**Point defects in crystals that contain selenium: calculated change in volume per atom and distance to the site's neighbours**

We report the change in volume per atom and distance to the site's neighbours of 11 point defects in crystals that contain selenium, calculated at the r2SCAN+D4 level with VASP.

| crystal | crystal structure | defect | change in volume (%) | mean distance to neighbours (Å) |
|---|---|---|---|---|
| Bi2Te2Se | P2/m | 12.5% I | 1.50 | 3.36 |
| Bi2Se3 | R-3m | 16.7% Cl | 1.75 | 3.17 |
| Bi3Se4 | R-3m | 6.25% S | -0.48 | 3.02 |
| BiSbTe2Se | R3m | 25% As | -2.22 | 2.99 |
| Cd5Se4S | R3m | Sb-doped, cell of 30 atoms | 1.40 | 2.84 |
| Bi2Sb2Te5Se | Cm | S-doped, cell of 30 atoms | -1.27 | 2.75 |
| Cd4Te3Se | Amm2 | 25% Ga | -1.29 | 2.73 |
| Mg3Se2S | P-3m1 | 16.7% Al | -0.18 | 2.67 |
| Al2SeS | P-6m2 | Sb-doped, −2.25% biaxial strain in the (0001) plane, cell of 32 atoms | 1.92 | 2.66 |
| Ga4Te2SeS | P3m1 | Sb-doped, cell of 32 atoms | 1.28 | 2.61 |
| ZnCdSe2 | P3m1 | 25% Cl | 4.13 | 2.59 |

Among these crystals, Bi2Te2Se with 12.5% I has the largest distance to the site's neighbours (3.36 Å) and ZnCdSe2 with 25% Cl the smallest (2.59 Å). In this table, the distance to the site's neighbours and the change in volume per atom show no clear relation.

On average, the distance to the site's neighbours is 3.06 Å for the 5 crystals that contain bismuth and 2.68 Å for the others. Sb-doped Ga4Te2SeS and ZnCdSe2 with 25% Cl are close in distance to the site's neighbours (2.61 Å, 2.59 Å) yet far apart in change in volume per atom (1.28 %, 4.13 %).